Comparing crystals of space group P4/mmm by density of states near the Fermi level and formation energy

For 7 crystals of space group P4/mmm we calculated the density of states near the Fermi level and formation energy with PBE in VASP, and the results are in the table below.

```json
[
  {"crystal": "TiZnBi2O6", "DOS within 0.2 eV of the Fermi level (states/eV per atom)": 0.1, "formation energy (eV/atom)": -1.5621},
  {"crystal": "InCu6Sn", "DOS within 0.2 eV of the Fermi level (states/eV per atom)": 0.3, "formation energy (eV/atom)": 0.0408},
  {"crystal": "Zn2PdPt", "DOS within 0.2 eV of the Fermi level (states/eV per atom)": 0.3, "formation energy (eV/atom)": -0.5314},
  {"crystal": "In2PN", "DOS within 0.2 eV of the Fermi level (states/eV per atom)": 0.4, "formation energy (eV/atom)": 0.4368},
  {"crystal": "InPt6As", "DOS within 0.2 eV of the Fermi level (states/eV per atom)": 0.7, "formation energy (eV/atom)": -0.1803},
  {"crystal": "TiAl3", "DOS within 0.2 eV of the Fermi level (states/eV per atom)": 0.8, "formation energy (eV/atom)": -0.1749},
  {"crystal": "HfWO4", "DOS within 0.2 eV of the Fermi level (states/eV per atom)": 0.8, "formation energy (eV/atom)": -2.3981}
]
```

The formation energy ranges from −2.3981 eV/atom for HfWO4 up to 0.4368 eV/atom for In2PN. We see no clear connection between the formation energy and the density of states near the Fermi level here. If we split the table, the 3 crystals that contain indium average 0.0991 eV/atom in formation energy, and the remaining ones −1.1666 eV/atom.